The following values of Young's modulus, formation energy and bulk modulus were obtained by calculation for 14 crystals that contain silicon. All calculations used SevenNet-l3i5 as implemented in SevenNet.

```
crystal,Young's modulus (GPa),formation energy (eV/atom),bulk modulus (GPa)
SnSiO4 (P2_1),26,-2.04,7
Si4GeSnO12 (C2),66,-2.33,33
Zn4SiGeO8 (I-4),113,-1.79,125
Ti2TaSi4Ge2 (P2),178,-0.48,145
HfPtSi (half-Heusler),96,-1.01,148
CoPt2Si6 (Immm),70,-0.47,152
TiTaSi2Ge2 (F222),200,-0.42,153
Pd6SiGe2 (P-62c),87,-0.58,164
MoSiGe (F222),167,-0.27,170
Co3Pd3Si2 (Pmmm),168,-0.31,184
HfFeNiSi2 (Cccm),162,-0.73,192
NiPd3Ru2Si3 (Pm),138,-0.56,217
W3Si5Ge (Cm),251,-0.28,219
SiO2 (I4_1/amd),338,-2.52,225
```

As a tendency, the crystals whose bulk modulus is higher also show a higher Young's modulus. NiPd3Ru2Si3 and TiTaSi2Ge2 do not follow the tendency. The bulk modulus is 217 GPa for NiPd3Ru2Si3 and 153 GPa for TiTaSi2Ge2, so higher for NiPd3Ru2Si3, while the Young's modulus of NiPd3Ru2Si3 (138 GPa) is lower than that of TiTaSi2Ge2 (200 GPa). The bulk modulus ranges from 7 GPa for SnSiO4 to 225 GPa for SiO2. CoPt2Si6 and TiTaSi2Ge2 have nearly the same bulk modulus (152 GPa and 153 GPa) but clearly different values of Young's modulus (70 GPa and 200 GPa). The mean bulk modulus is 98 GPa among the 4 crystals that contain oxygen and 174 GPa among the remainder.